Below are 6 films that contain oxygen. For each, the table gives surface energy and electron affinity as calculated with vdW-DF-C09 in SIESTA.

| crystal | crystal structure | film | surface energy (J/m²) | electron affinity (eV) |
|---|---|---|---|---|
| NaClO3(001) | P2_1/m | 12.4 Å | 0.349 | 2.0 |
| LaTaO4(010) | P2/c | 17.0 Å | 0.945 | 2.9 |
| LaCuSeO(100) | P4/nmm | 6.0 Å | 1.143 | 2.2 |
| Lu2O3(0001) | P-3m1 | 11.4 Å | 1.153 | 2.9 |
| MgZnO2(110) | P4/mmm | 6.4 Å | 1.244 | 3.2 |
| LaYO3(010) | P2_1/m | 7.5 Å | 1.478 | 0.9 |

The electron affinity does not follow the surface energy in any clear way in these data. The largest electron affinity is that of MgZnO2(110), at 3.2 eV. The smallest electron affinity is that of LaYO3(010), at 0.9 eV.